## Calculated density of states near the Fermi level, mean nearest-neighbour distance and work function across films that contain iridium

For 16 films that contain iridium, we calculated density of states near the Fermi level, mean nearest-neighbour distance and work function with PBEsol as implemented in Quantum ESPRESSO, and the results are collected below.

```
crystal           crystal structure                     film  DOS within 0.2 eV of the Fermi level (states/eV per atom)  mean nearest-neighbour distance (Å)  work function (eV)
IrO2(100)                         –    9 Å, O at the surface                                                      0.717                                1.947                6.30
CoNi2IrSi4(010)                   –  12 Å, Ir at the surface                                                      0.433                                2.268                4.66
CoNiIrSi6(11-20)               P3m1                    5.8 Å                                                      0.429                                2.296                4.88
Ti2AlIr2Si3(010)                  –   9 Å, Al at the surface                                                      0.823                                2.402                4.35
ZrIr2MoSi2(100)              Pmn2_1                    3.8 Å                                                      0.886                                2.475                4.55
Al5Ni2IrRu2(110)               P4mm                    6.3 Å                                                      0.618                                2.491                4.87
IrTe2(010)                     C2/m                    4.0 Å                                                      0.632                                2.526                4.42
LaIr2Si2(100)                P4/nmm                    8.4 Å                                                      0.516                                2.530                4.08
IrRu3(100)                     Imm2                    6.8 Å                                                      1.306                                2.565                4.64
IrRu(0001)                        –   8 Å, Ir at the surface                                                      0.898                                2.613                5.57
CdIr4(10-11)                   R-3m                    7.1 Å                                                      1.244                                2.628                4.93
RhIr(0001)                        –   9 Å, Ir at the surface                                                      1.547                                2.649                5.67
Rh2Ir3W5(100)                     –  11 Å, Rh at the surface                                                      0.750                                2.651                4.94
PtIr(010)                         –   8 Å, Ir at the surface                                                      1.358                                2.653                5.66
Rh3Ir2(111)                       –  11 Å, Ir at the surface                                                      1.319                                2.657                5.64
Rh2Ir3(111)                       –  11 Å, Rh at the surface                                                      1.328                                2.668                5.27
```

There is a clear tendency in the table for a higher density of states near the Fermi level to come with a larger mean nearest-neighbour distance. The tendency does not hold for Ti2AlIr2Si3(010) compared with LaIr2Si2(100). Although the density of states near the Fermi level of Ti2AlIr2Si3(010) is higher, at 0.823 states/eV per atom against 0.516 states/eV per atom, its mean nearest-neighbour distance of 2.402 Å is smaller than the 2.530 Å of LaIr2Si2(100). The highest density of states near the Fermi level in the table belongs to RhIr(0001) (1.547 states/eV per atom), the lowest to CoNiIrSi6(11-20) (0.429 states/eV per atom).